### Crystals of space group R-3m that contain oxygen and their calculated band gap and volume per atom

PBEsol calculations with SIESTA were performed for 8 crystals of space group R-3m that contain oxygen, and the resulting band gap and volume per atom are given in the table.

```
crystal	band gap (eV)	volume per atom (Å³)
VOF	0.8	9.54
NaFeO2	0.0	10.61
LiCoO2	0.9	7.91
MnO	0.9	10.47
Mg2GaIn3O8	1.8	12.51
MgO	3.9	9.57
MgZnO2	2.6	9.58
Zr4HfO10	3.3	10.87
```

The volumes per atom range from 7.91 Å³ for LiCoO2 to 12.51 Å³ for Mg2GaIn3O8. No clear relation between band gap and volume per atom is apparent in this set.